**Lattice parameter c and minimum direct gap of crystals of space group Pna2_1**

The table lists the lattice parameter c and minimum direct gap of 7 crystals of space group Pna2_1, calculated with LDA in CP2K.

```
crystal	c (Å)	minimum direct gap (eV)
MgSiSb2	7.1528	1.1
MgSiAs2	6.5506	1.7
MgSiP2	6.3009	1.9
ZnGeN2	5.1381	2.3
CdSiN2	5.2259	2.4
MgGeN2	5.1403	3.2
MgSiN2	4.9769	4.7
```

Of all entries, MgSiN2 has the largest minimum direct gap (4.7 eV) and MgSiSb2 the smallest minimum direct gap (1.1 eV). Lattice parameter c and minimum direct gap mostly run opposite: a larger lattice parameter c usually comes with a smaller minimum direct gap.

One exception is CdSiN2 compared with ZnGeN2: a larger lattice parameter c (5.2259 Å against 5.1381 Å), but a larger minimum direct gap (2.4 eV against 2.3 eV). Averaged over the 4 crystals that contain nitrogen, the minimum direct gap is 3.1 eV. For the others it is 1.6 eV.